## Computed density, density of states near the Fermi level and mean nearest-neighbour distance for a set of crystals of space group P4/mmm

What follows is a table of 10 crystals of space group P4/mmm together with their density, density of states near the Fermi level and mean nearest-neighbour distance, each value calculated with optB86b-vdW in VASP 6.6.1.

\begin{tabular}{lrrr}
\hline
crystal & density (g/cm³) & DOS within 0.2 eV of the Fermi level (states/eV per atom) & mean nearest-neighbour distance (Å) \\
\hline
NbIr & 14.9 & 0.82 & 2.8004 \\
TaCrC2 & 10.4 & 0.58 & 2.1622 \\
Nb2CoRu & 9.5 & 1.12 & 2.6826 \\
MnFeCo6 & 9.2 & 1.61 & 2.4476 \\
Al2CuRh3 & 9.0 & 0.51 & 2.5514 \\
HfGa5Co & 8.8 & 0.37 & 2.5480 \\
Ni5GeAs & 8.6 & 0.60 & 2.3929 \\
Al2Ni3Cu & 7.0 & 0.52 & 2.4597 \\
TiNbN2 & 6.9 & 0.47 & 2.1547 \\
ScBi2S4I & 4.5 & 0.14 & 2.7766 \\
\hline
\end{tabular}

Sorting the table by density does not bring the mean nearest-neighbour distance into any recognisable order. Among all entries, NbIr shows the largest mean nearest-neighbour distance and TiNbN2 the smallest mean nearest-neighbour distance, with values of 2.8004 Å and 2.1547 Å respectively.